This memo collects calculated transverse speed of sound, density and shear modulus for 11 crystals of space group Fmm2. The calculations were run with PET-MAD-S 1.6 in UPET 0.3.1.

| crystal | transverse speed of sound (km/s) | density (g/cm³) | shear modulus (GPa) |
|---|---|---|---|
| NbWMoSi6 | 4.650 | 7.3 | 157.9 |
| Sc6GaInN8 | 3.986 | 4.4 | 70.7 |
| Ta2W2C3N | 3.493 | 14.9 | 182.1 |
| Ta2W2CN3 | 3.423 | 15.4 | 180.2 |
| ScAl3Ga4P8 | 3.314 | 3.2 | 35.2 |
| W10Si5Ge | 2.926 | 14.8 | 126.8 |
| ZnCu2SnSe2S2 | 2.303 | 5.2 | 27.4 |
| Zn2AlAgSe2S2 | 2.280 | 4.6 | 24.0 |
| Cu12SiGeSn2 | 2.225 | 8.8 | 43.4 |
| Cu12Sn3Sb | 2.002 | 9.1 | 36.5 |
| ZnCd3Te2Se2 | 1.749 | 5.6 | 17.1 |

The highest density in the table belongs to Ta2W2CN3 (15.4 g/cm³), and the lowest belongs to ScAl3Ga4P8 (3.2 g/cm³). The density and the shear modulus mostly move in the same direction. A crystal with a higher density usually also has a higher shear modulus. One exception: ZnCd3Te2Se2 has a higher density than Sc6GaInN8 (5.6 g/cm³ against 4.4 g/cm³), while the shear modulus of ZnCd3Te2Se2 is lower (17.1 GPa against 70.7 GPa). The mean density is 13.1 g/cm³ for the 4 crystals that contain tungsten, and 5.8 g/cm³ for all the others.